For 12 point defects in crystals that contain nitrogen, we calculated the maximum gap near the Fermi level and maximum atomic spin moment. The calculations used LDA and were carried out in VASP. Before these calculations, the structures had already been relaxed with PBE.

\begin{tabular}{lrrrr}
\hline
crystal & crystal structure & defect & max. gap near the Fermi level (eV) & max. spin moment of an atom (μB) \\
\hline
Ge2SiN4 & R3m & Si vacancy (4-fold site), cell of 27 atoms & 2.064 & 0.102 \\
Sc2AlN3 & P-3m1 & Sc vacancy (site 3 of 3), cell of 47 atoms & 0.618 & 0.080 \\
Ti2N2O & Cmc2\_1 & N interstitial, cell of 31 atoms & 0.671 & 0.206 \\
Ge5SnN8 & Pm & Ge vacancy (site 1 of 5), cell of 27 atoms & 0.705 & 0.668 \\
InAlN2 & Pmn2\_1 & In vacancy, cell of 31 atoms & 0.795 & 0.398 \\
AlN & wurtzite & C-doped, cell of 48 atoms & 3.420 & 0.268 \\
BN & I-4m2 & N vacancy, −2\% biaxial strain in the (001) plane, cell of 31 atoms & 2.983 & 0.109 \\
Si2GeN4 & Pm & Si vacancy (site 4 of 4), cell of 27 atoms & 2.567 & 0.316 \\
Si3Ge3N8 & C2 & Al-doped, cell of 28 atoms & 2.477 & 0.063 \\
Si5GeN8 & R-3m & Si vacancy (6-fold site), cell of 27 atoms & 1.586 & 0.002 \\
AlB2N3 & Cmc2\_1 & Al vacancy, cell of 47 atoms & 3.919 & 0.326 \\
Si3N4 & I-43d & Si vacancy, cell of 27 atoms & 3.336 & 0.427 \\
\hline
\end{tabular}

At the top of the maximum gap near the Fermi level scale sits the Al vacancy in AlB2N3, with 3.919 eV. At the bottom sits the Sc vacancy in Sc2AlN3, with 0.618 eV. Sorting the crystals by maximum gap near the Fermi level does not sort them by maximum atomic spin moment in any recognisable way.